**Computed change in volume per atom, density of states near the Fermi level and substitution energy across phosphorus-doped crystals**

Below are 8 phosphorus-doped crystals with their change in volume per atom, density of states near the Fermi level and substitution energy. Each value was computed in the unnamed plane-wave code at the rVV10 level.

\begin{tabular}{lrrrrr}
\hline
crystal & crystal structure & defect & change in volume (\%) & DOS within 0.4 eV of the Fermi level (states/eV per atom) & substitution energy (eV) \\
\hline
NbWSeS3 & Cm & P-doped, cell of 24 atoms & -0.53 & 0.5 & 1.339 \\
TaNbPdSe6 & Cm & P-doped, cell of 45 atoms & -0.14 & 0.3 & 1.069 \\
VSe2 & CdI2 type & P-doped, cell of 27 atoms & -1.04 & 0.7 & 0.861 \\
AuSe & C2/m & P-doped, cell of 24 atoms & -1.27 & 0.3 & 0.661 \\
TaSe2 & P6\_3/mmc & P-doped, cell of 36 atoms & -0.44 & 0.6 & 0.632 \\
Zr3TiTe7Se & P3m1 & P-doped, cell of 36 atoms & -0.94 & 0.4 & 0.524 \\
Bi3Se4 & R-3m & P-doped, cell of 28 atoms & -1.04 & 0.4 & 0.524 \\
ZrMo3Te8 & Pm & P-doped, cell of 24 atoms & -0.46 & 0.6 & 0.412 \\
\hline
\end{tabular}

The substitution energy and the density of states near the Fermi level show no clear relation in this table.

The defects carry no charge. Atoms added or removed are exchanged with the pure elements.